The table below lists the formation energy, net spin moment per atom and mean nearest-neighbour distance of 19 crystals of space group F-43m. I calculated all values with PBEsol in VASP 6.6.1.

<table>
<tr><th>crystal</th><th>formation energy (eV/atom)</th><th>net moment per atom (μB)</th><th>mean nearest-neighbour distance (Å)</th></tr>
<tr><td>TbLuCr4</td><td>0.311</td><td>1.1</td><td>2.67</td></tr>
<tr><td>CoNi2Pd</td><td>0.169</td><td>0.8</td><td>2.48</td></tr>
<tr><td>FeCoNi2</td><td>0.046</td><td>1.4</td><td>2.40</td></tr>
<tr><td>TbLuMn4</td><td>0.029</td><td>0.7</td><td>2.63</td></tr>
<tr><td>TaCoNiRu</td><td>-0.015</td><td>0.5</td><td>2.57</td></tr>
<tr><td>AlCoCuRu</td><td>-0.082</td><td>0.4</td><td>2.51</td></tr>
<tr><td>MnNiPdGe</td><td>-0.221</td><td>1.0</td><td>2.57</td></tr>
<tr><td>MnAlFeNi</td><td>-0.279</td><td>1.0</td><td>2.45</td></tr>
<tr><td>EuCdHgPd</td><td>-0.458</td><td>1.7</td><td>3.04</td></tr>
<tr><td>MgCr4CdSe8</td><td>-0.590</td><td>0.9</td><td>2.52</td></tr>
<tr><td>SmScIr4</td><td>-0.638</td><td>0.9</td><td>2.78</td></tr>
<tr><td>LaGdPt4</td><td>-1.088</td><td>1.2</td><td>2.87</td></tr>
<tr><td>CaZrRuPbO6</td><td>-2.183</td><td>0.2</td><td>2.14</td></tr>
<tr><td>BaSrVSbO6</td><td>-2.402</td><td>0.2</td><td>2.16</td></tr>
<tr><td>BaSrMnWO6</td><td>-2.518</td><td>0.5</td><td>2.13</td></tr>
<tr><td>SrZrVPbO6</td><td>-2.679</td><td>0.1</td><td>2.11</td></tr>
<tr><td>MgAl4CuO8</td><td>-2.730</td><td>0.1</td><td>1.92</td></tr>
<tr><td>MgAl4CoO8</td><td>-2.771</td><td>0.2</td><td>1.92</td></tr>
<tr><td>KNaVF6</td><td>-2.911</td><td>0.1</td><td>2.01</td></tr>
</table>

If I take only the 6 crystals that contain oxygen, the mean net spin moment per atom is 0.2 μB. Without them it is 0.9 μB. On the whole, net spin moment per atom rises with mean nearest-neighbour distance in this table, though not in every case. Compare TbLuMn4 with FeCoNi2: with mean nearest-neighbour distance values of 2.63 Å and 2.40 Å, the mean nearest-neighbour distance of TbLuMn4 is larger. Its net spin moment per atom, however, is smaller, at 0.7 μB against 1.4 μB.